# Table of lattice parameter a and density: crystals of space group R3 that contain platinum

Calculated with PET-OMAD-S in UPET 0.3.1, the lattice parameter a and density of 10 crystals of space group R3 that contain platinum are collected in the table below.

| crystal | a (Å) | density (g/cm³) |
|---|---|---|
| Co3PtSi4 | 6.33 | 8.787 |
| Pt3TeSe3S2 | 6.48 | 9.289 |
| Ni3PtSi4 | 6.50 | 8.342 |
| Al4Ni3Pt | 6.58 | 7.846 |
| Al4NiPt3 | 6.80 | 11.241 |
| Al3Pd3PtGe | 6.92 | 9.597 |
| Nb3AlPtMo3 | 7.13 | 10.252 |
| Ta3Nb3GaPt | 7.25 | 13.375 |
| Ta3Nb3AlPt | 7.26 | 12.787 |
| Pt4As7N | 8.27 | 10.780 |

In most pairs, the crystal with the higher density also has the larger lattice parameter a. Co3PtSi4 and Al4Ni3Pt run against this tendency: Co3PtSi4 has the higher density (8.787 g/cm³ against 7.846 g/cm³), yet its lattice parameter a is smaller, 6.33 Å against 6.58 Å.